# Calculated effective hole mass, band gap, density and formation energy of crystals that contain phosphorus

This table holds 14 crystals that contain phosphorus. Each row gives the effective hole mass, band gap, density and formation energy, calculated with PBEsol in VASP 6.6.1.

```
crystal         structure  hole mass (mₑ)  band gap (eV)  density (g/cm³)  formation energy (eV/atom)
MoPO5                P4/n            4.88            0.6             4.24                     -2.1237
SrCa2P2             P-3m1            0.67            1.5             2.75                     -1.1447
Ba4BiPS              I4mm            0.58            0.5             4.90                     -1.1224
Al4GaP5               R3m            0.32            1.4             2.71                     -0.5388
Al3AsP2            C222_1            0.31            1.4             2.84                     -0.5245
Al4As3P              P3m1            0.31            1.6             3.39                     -0.4591
Ga3CuP2Se2          P-4m2            0.19            0.4             4.92                     -0.4242
Al6Ga4In2As3P9         P1            0.23            1.2             3.74                     -0.4094
RbCdP              P4/nmm            0.46            0.5             4.74                     -0.3376
B5P3N2                R3m            0.32            0.4             3.12                     -0.3139
Al3Ga3Sb2As3P          Cm            0.16            0.8             4.52                     -0.2883
Al7InSb3As2P3          Pm            0.23            0.4             3.82                     -0.2750
Ga3In3As2P4            Cm            0.10            0.3             4.86                     -0.2499
Al2Ga3Sb3P2            Cm            0.24            0.3             4.58                     -0.2210
```

- The formation energy and the effective hole mass tend to move in opposite directions. A higher formation energy usually goes with a smaller effective hole mass.
- Al3AsP2 has a formation energy of -0.5245 eV/atom and an effective hole mass of 0.31 mₑ. RbCdP has a higher formation energy, -0.3376 eV/atom. Its effective hole mass, 0.46 mₑ, is nonetheless larger. This pair goes against the trend.
- B5P3N2 and Ga3CuP2Se2 also break the trend. B5P3N2 has the higher formation energy, -0.3139 eV/atom against -0.4242 eV/atom. Yet its effective hole mass is larger than that of Ga3CuP2Se2, 0.32 mₑ against 0.19 mₑ.
- At the top of the effective hole mass scale stands MoPO5, with 4.88 mₑ. At the bottom stands Ga3In3As2P4, with 0.10 mₑ.

Not every crystal here is known to be makeable. These calculations do not settle that, and some crystals exist only on paper.